### Calculated minimum direct gap and mean nearest-neighbour distance for films with (11-20) faces

Using the unnamed code with PBEsol, we computed the minimum direct gap and mean nearest-neighbour distance of 10 films with (11-20) faces. The table gives the values.

| crystal | crystal structure | film | minimum direct gap (eV) | mean nearest-neighbour distance (Å) |
|---|---|---|---|---|
| PbTe(11-20) | NiAs type | 9.0 Å | 0.970 | 3.06 |
| Mg3P2(11-20) | P-3m1 | 12.4 Å | 0.924 | 2.55 |
| In3AsP2(11-20) | P3m1 | 10.5 Å | 0.943 | 2.54 |
| InHgPSe(11-20) | R3m | 12.6 Å | 0.674 | 2.52 |
| ZnSnSbAs(11-20) | R3m | 4.3 Å | 0.978 | 2.52 |
| Ga2SbAs(11-20) | – | 8 Å, As at the surface | 0.925 | 2.49 |
| Ga4SbAsP2(11-20) | R3m | 8.0 Å | 1.288 | 2.40 |
| Zn2Cd3Se2S3(11-20) | R3m | 8.1 Å | 1.704 | 2.39 |
| Al2In2P3N(11-20) | P3m1 | 5.8 Å | 1.130 | 2.25 |
| KBrO3(11-20) | – | 12 Å, O at the surface | 4.013 | 1.89 |

- There was a general trend in the table for the minimum direct gap to be smaller when the mean nearest-neighbour distance was larger.
- Comparing PbTe(11-20) with InHgPSe(11-20) gave an exception. PbTe(11-20) had a larger mean nearest-neighbour distance, 3.06 Å against 2.52 Å, and still a minimum direct gap that was larger, 0.970 eV against 0.674 eV.
- At the top of the range for minimum direct gap was KBrO3(11-20) with 4.013 eV. At the bottom was InHgPSe(11-20) with 0.674 eV.